Table: maximum lasting d-shell moment and maximum instantaneous d-shell moment of crystals of space group F-43m

We calculated maximum lasting d-shell moment and maximum instantaneous d-shell moment for 15 crystals of space group F-43m. The method was PBEsol+DMFT and the program was w2dynamics. The results are collected in the table below. The crystal structures were relaxed beforehand with r2SCAN, a different method from the one used for these values. The DMFT results are for the paramagnetic state at 600 K. The mean atomic mass follows from the formula alone. No calculation of the crystal is needed for it.

| crystal | max. lasting moment of a d shell (μB) | mean atomic mass (u) | max. instantaneous moment of a d shell (μB) |
|---|---|---|---|
| LiLuRhSb | 0.00 | 102 | 1.13 |
| NaLuRhSb | 0.00 | 106 | 1.13 |
| HfAlIrRu | 0.00 | 125 | 1.40 |
| ScInPdPt | 0.00 | 115 | 0.70 |
| LiHfAlPd | 0.02 | 80 | 0.84 |
| LiScRhSb | 0.03 | 69 | 1.12 |
| ZrNi4Cu | 0.10 | 65 | 1.01 |
| TiCu4Ag | 0.30 | 68 | 1.71 |
| GaFe2Co | 2.44 | 60 | 2.69 |
| Fe2CoPb | 2.61 | 94 | 2.78 |
| Fe2PtSn | 2.66 | 106 | 2.82 |
| Mn2CoSi | 2.77 | 49 | 3.10 |
| TiMnTlPt | 3.40 | 126 | 3.55 |
| MnCoIrGe | 3.60 | 95 | 3.75 |
| MnCoRhGe | 3.68 | 72 | 3.82 |

The maximum instantaneous d-shell moment and the maximum lasting d-shell moment tend to move together. A crystal with a larger maximum instantaneous d-shell moment usually has a larger maximum lasting d-shell moment as well. Not every pair fits. Compare HfAlIrRu (maximum instantaneous d-shell moment 1.40 μB, maximum lasting d-shell moment 0.00 μB) with ZrNi4Cu (maximum instantaneous d-shell moment 1.01 μB, maximum lasting d-shell moment 0.10 μB). The maximum instantaneous d-shell moment is larger for HfAlIrRu, and yet the maximum lasting d-shell moment is smaller. Another exception is LiLuRhSb compared with LiHfAlPd. LiLuRhSb has the larger maximum instantaneous d-shell moment, 1.13 μB against 0.84 μB. Yet its maximum lasting d-shell moment is smaller, 0.00 μB compared with 0.02 μB. It helps to look at a subset. Among the crystals, 4 contain manganese. Their mean maximum lasting d-shell moment is 3.36 μB, against 0.74 μB for the remaining ones. We should keep one limit in mind. These calculations cannot tell us whether every crystal here can actually be made, and some exist only on paper.